**Computed volume per atom, shear modulus, transverse speed of sound and Poisson's ratio for crystals that contain vanadium**

The table lists the volume per atom, shear modulus, transverse speed of sound and Poisson's ratio of 8 crystals that contain vanadium, all calculated with PET-OMAD-S+D3(BJ) in UPET.

| crystal | volume per atom (Å³) | shear modulus (GPa) | transverse speed of sound (km/s) | Poisson's ratio |
|---|---|---|---|---|
| Na3LiVInO6 (P1) | 13.89 | 12.9 | 1.96 | 0.37 |
| Na2Li2VInO6 (Cm) | 13.76 | 12.7 | 1.98 | 0.37 |
| Na4VInO6 (Cm) | 14.29 | 21.1 | 2.48 | 0.31 |
| NaLi3VInO6 (P1) | 11.70 | 26.2 | 2.69 | 0.32 |
| Li2VBiO6 (R3) | 10.49 | 44.6 | 2.76 | 0.27 |
| Na4SrCaV8O24 (P422) | 13.73 | 27.3 | 2.91 | 0.26 |
| LuScV2O8 (I-4m2) | 11.99 | 54.6 | 3.24 | 0.34 |
| NaVSeS (P-6m2) | 16.38 | 52.7 | 3.35 | 0.23 |

- Crystals with a higher shear modulus tend to have a higher transverse speed of sound as well.
- Compare Na3LiVInO6 with Na2Li2VInO6: the shear modulus of Na3LiVInO6, 12.9 GPa, exceeds that of Na2Li2VInO6, 12.7 GPa, yet the transverse speed of sound of Na3LiVInO6, 1.96 km/s, is lower than the 1.98 km/s of Na2Li2VInO6.
- Of the crystals in the table, 4 contain indium. Their mean transverse speed of sound is 2.28 km/s, against 3.06 km/s for the remainder.
- NaVSeS has the highest transverse speed of sound in the table, 3.35 km/s, and Na3LiVInO6 the lowest, 1.96 km/s.